Listed are 9 films with (0001) faces together with their surface energy and mean nearest-neighbour distance. The values were calculated in MACE 0.3.16 with MACE-MPA-0.

```
crystal	crystal structure	film	surface energy (J/m²)	mean nearest-neighbour distance (Å)
La(0001)	hcp	14.9 Å	0.591	3.6974
Y(0001)	hcp	8.4 Å	-0.906	3.6316
In3Ni2(0001)	P-3m1	15.9 Å	0.893	2.6734
Cu3Sn(0001)	P6_3/mmc	8.5 Å	0.844	2.6463
Ni(0001)	hcp	16.1 Å	2.558	2.4820
Pt4B(0001)	R-3m	21.0 Å	1.232	2.2662
MgNi4S6(0001)	R-3	10.7 Å	0.903	2.2550
AlGaO3(0001)	R-3	8.9 Å	1.004	1.8696
Si3N4(0001)	P6_3/m	7.3 Å	2.738	1.6877
```

Taken as a whole, the data suggest that a higher surface energy is usually accompanied by a smaller mean nearest-neighbour distance. The tendency does not hold for Ni(0001) and MgNi4S6(0001). With a surface energy of 2.558 J/m², Ni(0001) exceeds MgNi4S6(0001) (0.903 J/m²) in this respect, but its mean nearest-neighbour distance of 2.4820 Å is larger than that of MgNi4S6(0001), which is 2.2550 Å. The highest surface energy in the table belongs to Si3N4(0001) (2.738 J/m²), the lowest to Y(0001) (-0.906 J/m²).